This file holds densities of states near the Fermi level for 7 crystals that contain niobium. The values come from PBE calculations run in CP2K 2026.2. Unlike the other values, the mean atomic mass does not come from the calculations. It is fixed by the formula.

```
crystal            mean atomic mass (u)  DOS within 0.2 eV of the Fermi level (states/eV per atom)
Ta3NbP4 (Pmm2)                     95.0                                                      0.175
TiNbPC (P4/mmm)                    45.9                                                      0.510
NbSiSnC (P3m1)                     62.9                                                      0.720
HfNbSe4 (P-4m2)                    97.9                                                      0.872
ZrNbO4 (R-3m)                      41.4                                                      0.952
ZrNb2C (P6_3/mmc)                  72.3                                                      1.020
TiNb (CsCl type)                   70.4                                                      2.051
```

In this table, the density of states near the Fermi level says little about the mean atomic mass.